For 16 crystals of two elements, the density, minimum optical phonon frequency, mean nearest-neighbour distance and Fermi velocity were calculated in SIESTA at the optB88-vdW level and are listed in the table.

| crystal | density (g/cm³) | min. optical phonon at Γ (cm⁻¹) | mean nearest-neighbour distance (Å) | mean Fermi velocity (×10⁵ m/s) |
|---|---|---|---|---|
| CsO2 (I4/mmm) | 4.04 | 143.66 | 1.8939 | 1.0 |
| V2Co (antifluorite) | 6.28 | 216.54 | 2.3988 | 2.3 |
| TiPd (Pmma) | 8.20 | 77.79 | 2.7348 | 2.9 |
| Al3Mo (I4/mmm) | 4.76 | 181.24 | 2.7059 | 2.9 |
| TaAl3 (I4/mmm) | 6.74 | 151.70 | 2.7380 | 3.4 |
| AlPt3 (Cu3Au type) | 16.70 | 89.49 | 2.7818 | 3.9 |
| TaSe2 (CdI2 type) | 8.24 | 133.44 | 2.6281 | 4.6 |
| SiTe2 (CdI2 type) | 5.34 | 86.13 | 2.7834 | 4.7 |
| VSi2 (I4/mmm) | 4.51 | 276.11 | 2.5774 | 4.9 |
| TaSi2 (I4/mmm) | 8.71 | 252.53 | 2.7150 | 7.5 |
| GaSn (I-4m2) | 6.25 | 34.16 | 2.9239 | 10.3 |
| NaSb (P4/mmm) | 4.53 | 112.86 | 3.3232 | 11.1 |
| Ag3Sn (Cu3Au type) | 9.36 | 87.01 | 3.0270 | 11.3 |
| ZnSn (I-4m2) | 6.52 | -46.10 | 2.8533 | 11.6 |
| CuAg (WC type) | 9.42 | 93.58 | 2.7479 | 11.7 |
| InAg3 (Cu3Au type) | 9.51 | 91.68 | 3.0029 | 11.9 |

Across the table the Fermi velocity ranges from 1.0 ×10⁵ m/s for CsO2 to 11.9 ×10⁵ m/s for InAg3. Crystals with a larger mean nearest-neighbour distance mostly have a higher Fermi velocity as well. The tendency does not hold for TiPd and VSi2. With a mean nearest-neighbour distance of 2.7348 Å against 2.5774 Å, TiPd still has a Fermi velocity of 2.9 ×10⁵ m/s, which is lower than the 4.9 ×10⁵ m/s of VSi2.

In this table, a negative phonon frequency marks an imaginary mode, so the structure as given is not stable.